Listed here are 6 crystals of two elements with their extinction coefficient at 589 nm, reflectance at 589 nm and band gap. All values were calculated with r2SCAN in VASP. Geometries come from an earlier relaxation with r2SCAN+rVV10.

```
crystal,structure,extinction coefficient at 589 nm,reflectance at 589 nm (%),band gap (eV)
Se2C,P6_3/mmc,1.99,41,0.00
WSe2,P6_3/mmc,0.48,38,1.14
Se2C,Cmce,0.00,25,2.04
MoO3,P2_1/m,0.00,20,2.26
PbO,Pbcm,0.00,22,2.40
GeH4,P2_12_12_1,0.00,7,6.45
```

On the whole, the reflectance at 589 nm runs against the band gap, with a larger band gap usually accompanied by a lower reflectance at 589 nm. One case against the tendency: PbO, with a larger band gap than MoO3 (2.40 eV against 2.26 eV), has a reflectance at 589 nm of 22 %, which is higher than the 20 % of MoO3. Split by whether they contain selenium, the crystals give mean values of band gap of 1.06 eV for the 3 that do and 3.70 eV for those that do not.